### Crystals of space group C2 that contain oxygen: band gap, lattice parameter c and effective hole mass

Calculated values of band gap, lattice parameter c and effective hole mass are reported here for 7 crystals of space group C2 that contain oxygen. All calculations used WC as implemented in SIESTA 5.4.2.

| crystal | band gap (eV) | c (Å) | hole mass (mₑ) |
|---|---|---|---|
| Zr2HfTiS6O2 | 0.560 | 6.9473 | 0.68 |
| Ti3Se2O4 | 1.379 | 6.6917 | 1.52 |
| Si3Se2O4 | 2.369 | 5.8046 | 1.28 |
| Zr2HfTiS4O4 | 0.557 | 5.0369 | 0.32 |
| SnC2O6 | 2.383 | 5.0286 | 2.28 |
| ScInGe2O7 | 2.649 | 4.9412 | 1.34 |
| ScInSi2O7 | 3.428 | 4.7058 | 2.30 |

A larger lattice parameter c mostly goes with a smaller band gap in this table. Ti3Se2O4 and Zr2HfTiS4O4 do not follow this tendency. Ti3Se2O4 has the larger lattice parameter c (6.6917 Å against 5.0369 Å), but its band gap is larger (1.379 eV against 0.557 eV).